### Minimum direct gap and effective electron mass of crystals that contain potassium

We calculated the minimum direct gap and effective electron mass of 8 crystals that contain potassium with r2SCAN, running the calculations in VASP 6.6.1. The table gathers the results. The geometry of each crystal comes from an earlier relaxation with PBEsol, a separate method. Note the difference in origin: the mean atomic mass follows from the formula, not from the calculations.

```
crystal    structure  mean atomic mass (u)  minimum direct gap (eV)  electron mass (mₑ)
KLaHf2O6        Pmm2                  63.1                    4.364                0.67
KTi2BiO6        Pmm2                  44.0                    3.298                1.26
KHf2BiO6      P4/mmm                  70.1                    3.284                0.47
K2LuAgI6       Fm-3m                 112.2                    2.874                0.27
K3TaNb2O9         Cm                  41.9                    2.763                0.54
KSrHfBiO6      F-43m                  61.0                    2.101                0.37
K2LiBiCl6     P4/mmm                  50.7                    1.885                0.22
KInH2O2           Pm                  31.3                    0.442                0.05
```

Start by finding the ends of the range. KLaHf2O6 has the largest minimum direct gap in the table, 4.364 eV, and KInH2O2 has the smallest minimum direct gap, 0.442 eV. Sort the rows by effective electron mass and the minimum direct gap mostly climbs along with it, so a larger effective electron mass usually means a larger minimum direct gap.

KTi2BiO6 and KLaHf2O6 run against this tendency. KTi2BiO6 has the larger effective electron mass of the two (1.26 mₑ and 0.67 mₑ), while its minimum direct gap is smaller (3.298 eV and 4.364 eV). Group the crystals by whether they contain hafnium. The 3 that do have a mean minimum direct gap of 3.250 eV, the others one of 2.252 eV.